## Computed net spin moment per atom, density of states near the Fermi level and work function for films with (100) faces that contain oxygen

For 7 films with (100) faces that contain oxygen, the table reports the net spin moment per atom, density of states near the Fermi level and work function as calculated with r2SCAN in the unnamed code. Before these calculations, a relaxation with PBE fixed the crystal structures.

| crystal | crystal structure | film | net moment per atom (μB) | DOS within 0.2 eV of the Fermi level (states/eV per atom) | work function (eV) |
|---|---|---|---|---|---|
| V2SO3(100) | – | 9 Å, S at the surface | 0.34 | 0.28 | 6.2 |
| VO2(100) | – | 9 Å, O at the surface | 0.33 | 0.33 | 6.0 |
| V2SeO3(100) | – | 9 Å, Se at the surface | 0.42 | 0.30 | 5.5 |
| VTeO(100) | Cmmm | 12.8 Å | 0.41 | 0.51 | 5.2 |
| TiVO4(100) | Pmn2_1 | 8.7 Å | 0.17 | 0.16 | 4.7 |
| TiNbO4(100) | I-4m2 | 5.9 Å | 0.06 | 0.19 | 3.7 |
| LiLaVO4(100) | P4/nmm | 7.6 Å | 0.14 | 0.18 | 3.2 |

No crystal here exceeds V2SeO3(100) in net spin moment per atom (0.42 μB), and none falls below TiNbO4(100) (0.06 μB). A higher density of states near the Fermi level generally goes along with a larger net spin moment per atom in this table, although the trend is not strict. Compared with TiVO4(100), TiNbO4(100) has a higher density of states near the Fermi level (0.19 states/eV per atom against 0.16 states/eV per atom) and still a net spin moment per atom that is smaller (0.06 μB against 0.17 μB).